For this table we took 18 crystals that contain tin and ran PBEsol calculations in Quantum ESPRESSO 7.5 to get their linear thermal expansion coefficient at 300 K, elastic constant C44 and elastic constant C12.

| crystal | linear thermal expansion at 300 K (×10⁻⁶/K) | C44 (GPa) | C12 (GPa) |
|---|---|---|---|
| Pt3Sn (Cu3Au type) | 11.5 | 80 | 195.0 |
| CuRh2Sn (Heusler) | 9.7 | 113 | 181.6 |
| Pd3Sn (Cu3Au type) | 12.1 | 83 | 146.4 |
| PtSn (NiAs type) | 9.3 | 65 | 137.7 |
| ScPd2Sn (Heusler) | 14.9 | 68 | 134.2 |
| LiPd2Sn (Heusler) | 13.7 | 63 | 123.8 |
| MgNi2Sn (Heusler) | 15.4 | 89 | 113.4 |
| YAu2Sn (Heusler) | 14.8 | 39 | 101.4 |
| MgAgPdSn (F-43m) | 20.4 | 57 | 98.3 |
| SnC (wurtzite) | 4.0 | 75 | 83.8 |
| ZrNiSn (half-Heusler) | 8.0 | 72 | 73.4 |
| Li2AuSn (F-43m) | 20.2 | 53 | 58.8 |
| SiSn2 (I4_1/amd) | 16.5 | 34 | 41.0 |
| Si7Sn (P-4m2) | 2.9 | 64 | 32.7 |
| PbSnS2 (R-3m) | 20.8 | 52 | 30.5 |
| Sr3SnO (Pm-3m) | 15.3 | 41 | 24.8 |
| SnPbTe2 (R-3m) | 18.3 | 49 | 18.8 |
| CdSnF6 (R-3) | 29.6 | 28 | −4.9 |

When we lined up elastic constant C12 against elastic constant C44, the crystals with a higher elastic constant C12 mostly had a higher elastic constant C44 too, though not in every case. One exception was YAu2Sn against Si7Sn. YAu2Sn had the higher elastic constant C12 (101.4 GPa against 32.7 GPa), yet its elastic constant C44 was lower, 39 GPa against 64 GPa. Pt3Sn stood out with the highest elastic constant C12 of the set, 195.0 GPa, and CdSnF6 with the lowest elastic constant C12, −4.9 GPa.